## Summary of mean nearest-neighbour distance and maximum atomic spin moment for crystals that contain zinc

The table below lists the mean nearest-neighbour distance and maximum atomic spin moment of 8 crystals that contain zinc, calculated at the PBE level with VASP.

| crystal | structure | mean nearest-neighbour distance (Å) | max. spin moment of an atom (μB) |
|---|---|---|---|
| MnZnTe2 | Cm | 2.683 | 4.1 |
| MnZnS2 | P3m1 | 2.387 | 4.3 |
| EuZn2SeC | P3m1 | 2.335 | 6.6 |
| MnZnO2 | I4_1/amd | 2.179 | 4.4 |
| ZnFeO2 | Pmmm | 2.164 | 3.5 |
| Sr3ZnFe2O6 | P4/mmm | 2.150 | 3.0 |
| TiMnZn2O6 | P4/mmm | 2.004 | 2.6 |
| Zn3CuO4 | Amm2 | 1.986 | 0.6 |

EuZn2SeC shows the largest maximum atomic spin moment in the table, at 6.6 μB, whilst Zn3CuO4 shows the smallest, at 0.6 μB. Crystals whose mean nearest-neighbour distance is larger mostly show a larger maximum atomic spin moment as well.

MnZnTe2 and EuZn2SeC are an exception: the mean nearest-neighbour distance of MnZnTe2 is larger (2.683 Å against 2.335 Å), but its maximum atomic spin moment of 4.1 μB is smaller than that of EuZn2SeC (6.6 μB). Averaged over the 5 crystals that contain oxygen, the maximum atomic spin moment is 2.8 μB. For the others the mean is 5.0 μB.